# Crystals of four elements: Poisson's ratio, heat capacity at 300 K and transverse speed of sound

We ran PET-OMAD-S calculations in UPET for 14 crystals of four elements and report their Poisson's ratio, heat capacity at 300 K and transverse speed of sound in the following table.

| crystal | structure | Poisson's ratio | isobaric heat capacity at 300 K (J/(K·mol of atoms)) | transverse speed of sound (km/s) |
|---|---|---|---|---|
| Sr6BiSbN2 | Fm-3m | 0.1685 | 23.86 | 2.850 |
| GaBPN | P3m1 | 0.2209 | 16.73 | 4.957 |
| SrCaCu4Si4 | Cmmm | 0.2229 | 23.13 | 3.446 |
| SrGaSnH | P3m1 | 0.2298 | 20.53 | 2.256 |
| Ca6As2PI3 | C2/m | 0.2352 | 24.68 | 2.296 |
| YSc2InN4 | R-3m | 0.2357 | 20.43 | 4.382 |
| Sr4H4BrCl3 | I4mm | 0.2502 | 19.05 | 2.502 |
| ZnGaInSe4 | I-4 | 0.2572 | 24.19 | 2.000 |
| TiAlIrRu | F-43m | 0.2619 | 22.64 | 3.352 |
| CsK2La3S6 | C2/m | 0.2883 | 25.14 | 2.216 |
| CaMo2PbO8 | I-4 | 0.3170 | 19.89 | 2.311 |
| ZnCdSeS | P3m1 | 0.3389 | 23.56 | 2.047 |
| AlGaAg2Te4 | I-4 | 0.3401 | 23.99 | 1.713 |
| Cu2HgSiSe4 | I-42m | 0.3462 | 23.52 | 1.903 |

In most cases, the crystal with the higher transverse speed of sound has the lower Poisson's ratio. Compare TiAlIrRu and SrGaSnH: TiAlIrRu has a higher transverse speed of sound, 3.352 km/s against 2.256 km/s, and still its Poisson's ratio of 0.2619 is higher than the 0.2298 of SrGaSnH. At the top of the range in Poisson's ratio sits Cu2HgSiSe4 with 0.3462, and at the bottom Sr6BiSbN2 with 0.1685.